# Point defects in crystals that contain indium: substitution energy and distance to the site's neighbours

The table lists the substitution energy and distance to the site's neighbours of 8 point defects in crystals that contain indium. All values were calculated with SevenNet-0 in SevenNet.

| crystal | crystal structure | defect | substitution energy (eV) | mean distance to neighbours (Å) |
|---|---|---|---|---|
| InAgAu3 | P3m1 | Zn-doped, cell of 30 atoms | 0.3 | 3.04 |
| AlIn5N6 | P3m1 | O-doped, cell of 36 atoms | -2.6 | 2.23 |
| In3Pd2 | P-3m1 | Pt-doped, cell of 30 atoms | 0.0 | 2.94 |
| Al3InO6 | R3 | Sn-doped, cell of 40 atoms | 0.9 | 2.14 |
| LiInO | P4/mmm | F-doped, cell of 24 atoms | -1.6 | 2.32 |
| InTe | rock salt | Fe-doped, cell of 32 atoms | 1.3 | 2.66 |
| Al5In3Sb8 | Pm | Te-doped, cell of 32 atoms | -0.3 | 2.81 |
| Ga4InSb5 | Cm | Al-doped, cell of 30 atoms | -0.1 | 2.70 |

Knowing the substitution energy of a crystal here gave no clear indication of its distance to the site's neighbours. The 3 crystals that contain aluminium had a mean distance to the site's neighbours of 2.39 Å, the others one of 2.73 Å. The energies listed are for neutral defects, taking the pure elements as the source and sink of exchanged atoms.